Calculations with RPBE in SIESTA supply the minimum direct gaps of 14 crystals of four elements, and the table collects the results. Before these calculations, the crystal structures had been relaxed with a different method, namely r2SCAN. The mean atomic mass requires no calculation of the crystal at all, since it follows from the formula.

```
crystal             minimum direct gap (eV)  mean atomic mass (u)
Cu2HgSiTe4 (I-42m)                    0.249                 108.3
CuSbTeSe (R3m)                        0.215                  98.0
Zn2Cd3HgS6 (Cm)                       1.296                  71.7
Ba2NbBiO6 (Amm2)                      0.933                  67.3
Al2GaSbAs2 (I-4m2)                    1.149                  65.9
Zr3SnPb2O9 (P-3m1)                    2.317                  63.4
ZrHf2GeO8 (R3m)                       2.411                  54.1
HfAl2PbO6 (P4/mmm)                    3.137                  53.6
NaLaSn2O6 (Fm-3m)                     1.501                  49.5
SrMg2AsP (P4mm)                       1.787                  48.4
SrHfAl2O6 (P4/mmm)                    2.845                  41.6
Al4As2PN (Cm)                         0.175                  37.8
NaLaTi2O6 (P4/mmm)                    2.222                  35.4
YSc4GaN6 (Cmmm)                       0.415                  35.2
```

The two ends of the table in minimum direct gap are HfAl2PbO6, with 3.137 eV, and Al4As2PN, with 0.175 eV, the former having the largest minimum direct gap and the latter the smallest minimum direct gap. In this table, the mean atomic mass and the minimum direct gap show no clear relation to each other. NaLaTi2O6 and YSc4GaN6 have nearly the same mean atomic mass, 35.4 u and 35.2 u, yet their minimum direct gap differs clearly, at 2.222 eV and 0.415 eV respectively. If we separate out the 3 crystals that contain hafnium, their mean minimum direct gap is 2.798 eV, while the others average 1.114 eV.